# Calculated net spin moment per atom, density of states near the Fermi level and degree of spin polarisation near the Fermi level across crystals that contain manganese

Calculations with OFR2 in VASP supply the net spin moment per atom, density of states near the Fermi level and degree of spin polarisation near the Fermi level of 6 crystals that contain manganese, which the following table sets side by side. All calculations start from crystal structures that PBEsol has already relaxed. The formula alone fixes the mean atomic mass, so this column is not a computed result.

| crystal | net moment per atom (μB) | DOS within 0.2 eV of the Fermi level (states/eV per atom) | mean atomic mass (u) | degree of spin polarisation (%) |
|---|---|---|---|---|
| Mn3N2 (I4/mmm) | 1.367 | 0.649 | 39 | 44 |
| Mn4Co3Ni (P4/mmm) | 2.116 | 0.705 | 57 | 73 |
| Mn2PdPt (Pmmm) | 2.212 | 0.337 | 103 | 22 |
| Mn3Si (Pm-3n) | 0.560 | 1.281 | 48 | 45 |
| Mn4Co3Pt (P4/mmm) | 2.128 | 0.655 | 74 | 91 |
| MnFe (R-3m) | 0.692 | 1.130 | 55 | 15 |

No crystal here has a net spin moment per atom above that of Mn2PdPt, 2.212 μB, and none falls below that of Mn3Si, 0.560 μB. The table shows an opposing tendency: a higher density of states near the Fermi level usually goes with a smaller net spin moment per atom. With a density of states near the Fermi level of 0.705 states/eV per atom, Mn4Co3Ni outranks Mn3N2 at 0.649 states/eV per atom. Its net spin moment per atom, however, comes out larger: 2.116 μB for Mn4Co3Ni against 1.367 μB for Mn3N2. Mn3N2 and Mn4Co3Pt have nearly the same density of states near the Fermi level, 0.649 states/eV per atom and 0.655 states/eV per atom, but clearly different net spin moments per atom, 1.367 μB and 2.128 μB.